## Computed gap between filled and empty levels, maximum atomic spin moment, distance to the site's neighbours and change in volume per atom across point defects in crystals that contain iodine

The table below lists the gap between filled and empty levels, maximum atomic spin moment, distance to the site's neighbours and change in volume per atom of 8 point defects in crystals that contain iodine, all calculated with PBE+D3(BJ) in VASP.

```
crystal    crystal structure                                                                 defect  gap between filled and empty levels (eV)  max. spin moment of an atom (μB)  mean distance to neighbours (Å)  change in volume (%)
TiPI                    P3m1                                             Se-doped, cell of 27 atoms                                      0.00                              0.13                             2.55                   1.0
SbSeI                   Pnma                                             Bi-doped, cell of 24 atoms                                      0.00                              0.14                             3.02                   1.9
Sb4S4I3Br                 Pm                                             As-doped, cell of 24 atoms                                      0.00                              0.16                             2.74                   0.7
SbSI                    Pnma                                             As-doped, cell of 24 atoms                                      0.00                              0.16                             2.74                   0.8
Sb2SeSI2              P2_1/m                                                               12.5% Te                                      0.03                              0.32                             3.02                  -0.9
PbI2               CdI2 type  Ga-doped, −0.75% biaxial strain in the (0001) plane, cell of 27 atoms                                      0.06                              0.29                             3.02                  -1.2
SbI3Cl8                  P-1                                                               16.7% Se                                      0.10                              0.18                             2.50                   0.6
MgCdI2Br2               Pmm2                                                               12.5% Te                                      0.55                              0.42                             2.76                   0.7
```

The mean gap between filled and empty levels is 0.03 eV over the 5 crystals that contain antimony and 0.20 eV over the others. Crystals with a larger gap between filled and empty levels tend to have a larger maximum atomic spin moment as well, though the trend is not strict. The trend breaks for SbI3Cl8 with 16.7% Se relative to Sb2SeSI2 with 12.5% Te, where a larger gap between filled and empty levels (0.10 eV rather than 0.03 eV) comes with a maximum atomic spin moment that is smaller, namely 0.18 μB rather than 0.32 μB.